For 11 crystals that contain antimony, the following table gives the minimum direct gaps as calculated with HSE06@PBE in GPAW 26.7.0. For the geometry, we relied on structures that had already been relaxed with PBEsol. The mean atomic mass is fixed by the formula, so it is not a calculated result like the rest.

```
crystal        structure  mean atomic mass (u)  minimum direct gap (eV)
KSbF6              Fm-3m                  34.4                    7.835
KLiSb2F12           R-3m                  32.3                    7.494
LaSb5O12            R-3m                  52.2                    4.737
Ga5SbP4              I-4                  59.4                    2.237
AlBSbAs              R3m                  58.6                    1.885
BiSbS3                C2                  85.4                    1.830
NaSb              P2_1/c                  72.4                    1.083
AlGaSbP              R3m                  62.4                    1.037
Al2GaInSbAsP2         Pm                  62.1                    0.942
AlGaSbP             P3m1                  62.4                    0.839
Sb2As2Te5Se           Cm                 111.0                    0.310
```

The minimum direct gap ranges from 0.310 eV for Sb2As2Te5Se up to 7.835 eV for KSbF6. A larger minimum direct gap mostly goes with a lower mean atomic mass in this table, although the trend is not strict. Not all crystals follow this pattern. The minimum direct gap is larger for BiSbS3 (1.830 eV) than for Al2GaInSbAsP2 (0.942 eV), whereas the mean atomic mass of BiSbS3 (85.4 u) is higher than that of Al2GaInSbAsP2 (62.1 u).